Ionisation energy, electron affinity and band gap for a set of films that contain mercury

The values in the table below are the ionisation energy, electron affinity and band gap of 10 films that contain mercury, calculated with r2SCAN using VASP. For the structures, I took the ones previously relaxed with PBEsol.

\begin{tabular}{lrrrrr}
\hline
crystal & crystal structure & film & ionisation energy (eV) & electron affinity (eV) & band gap (eV) \\
\hline
Mg2ZnHg2Te5(010) & Cm & 6.8 Å & 5.46 & 3.638 & 1.818 \\
Zn3Hg2Te5(100) & I-4m2 & 8.8 Å & 5.14 & 3.881 & 1.255 \\
CdHg2Te3(010) & Imm2 & 6.9 Å & 5.29 & 3.978 & 1.316 \\
Cd2HgTe2Se(11-20) & P3m1 & 9.0 Å & 5.48 & 4.012 & 1.472 \\
HgGeSb2(11-20) & R3m & 4.5 Å & 4.99 & 4.437 & 0.556 \\
ZnHgSe2(100) & – & 11 Å, Se at the surface & 5.71 & 4.482 & 1.224 \\
CdHgSeS(11-20) & R3m & 8.5 Å & 5.85 & 4.501 & 1.350 \\
Cd3HgGe4N8(010) & – & 14 Å, Hg at the surface & 6.06 & 4.760 & 1.298 \\
Hg2SeS(110) & – & 9 Å, S at the surface & 5.69 & 4.879 & 0.811 \\
Zn5Cd3Hg2O10(11-20) & – & 8 Å, Hg at the surface & 6.30 & 4.912 & 1.392 \\
\hline
\end{tabular}

The electron affinity follows the ionisation energy fairly well, in the sense that crystals whose ionisation energy is higher mostly have a larger electron affinity too. Mg2ZnHg2Te5(010) and HgGeSb2(11-20) go against the trend. With an ionisation energy of 5.46 eV, Mg2ZnHg2Te5(010) lies above HgGeSb2(11-20) at 4.99 eV, while its electron affinity is smaller, at 3.638 eV against 4.437 eV. The 4 crystals that contain tellurium have a mean electron affinity of 3.877 eV, while the others average 4.662 eV.